## Computed net spin moments per atom of crystals of three elements

We look at 17 crystals of three elements in this table. The net spin moments per atom were calculated with PW91, using SIESTA. Before these calculations, the structures had been relaxed with PBEsol. No calculation is behind the mean atomic mass. You can read it off the formula.

| crystal | mean atomic mass (u) | net moment per atom (μB) |
|---|---|---|
| NiCu4Ag3 (Cm) | 79.6 | 0.000 |
| GaCuO2 (P3m1) | 41.3 | 0.031 |
| Co8Si3Ge (Pm) | 52.4 | 0.192 |
| LaCoO3 (cubic perovskite) | 49.2 | 0.290 |
| K4IrO4 (I4/m) | 45.8 | 0.333 |
| Co2CuW (P3m1) | 91.3 | 0.627 |
| FePbO3 (cubic perovskite) | 62.2 | 0.709 |
| Mn3GaC (Pm-3m) | 49.3 | 0.823 |
| MnPdTe2 (P-3m1) | 104.1 | 0.889 |
| Cr3CN2 (P-3m1) | 32.7 | 0.927 |
| Li2MnO2 (P-3m1) | 20.2 | 1.000 |
| MnGaCo2 (Heusler) | 60.6 | 1.028 |
| MnCoNi6 (P4/mmm) | 58.3 | 1.116 |
| Mn2ZnSe4 (spinel) | 70.2 | 1.128 |
| LaScFe4 (F-43m) | 67.9 | 1.234 |
| Fe3Co2Ni7 (P-4m2) | 58.0 | 1.339 |
| MnFe3N (P4/mmm) | 47.3 | 1.851 |

MnFe3N has the largest net spin moment per atom in the table, at 1.851 μB. NiCu4Ag3 has the smallest net spin moment per atom, at 0.000 μB. The net spin moment per atom and the mean atomic mass do not follow each other in any clear way in this set. The mean net spin moment per atom is 0.219 μB for the 3 crystals that contain copper. It is 0.918 μB for all the others.